We compute the density, volume per atom and band gap of 8 crystals of space group P-3m1 that contain selenium with PBE, using the unnamed code, and collect the results in the table below. We derive the mean atomic mass from each formula, independently of the calculations.

| crystal | density (g/cm³) | mean atomic mass (u) | volume per atom (Å³) | band gap (eV) |
|---|---|---|---|---|
| Al2BSe | 3.89 | 36 | 15.35 | 0.0 |
| Mg3Se4 | 4.07 | 56 | 22.66 | 0.7 |
| Sc2SnSe5 | 4.41 | 75 | 28.40 | 0.8 |
| Ge2Sb2Se | 5.11 | 94 | 30.39 | 0.0 |
| Sb2Se3 | 5.26 | 96 | 30.31 | 0.4 |
| ScIn2Se2 | 5.40 | 87 | 26.58 | 0.0 |
| Ge2SnSe3 | 5.70 | 83 | 24.34 | 0.2 |
| Lu2Se3 | 6.47 | 117 | 30.14 | 1.9 |

The entries do not reveal a consistent dependence of the density on the band gap.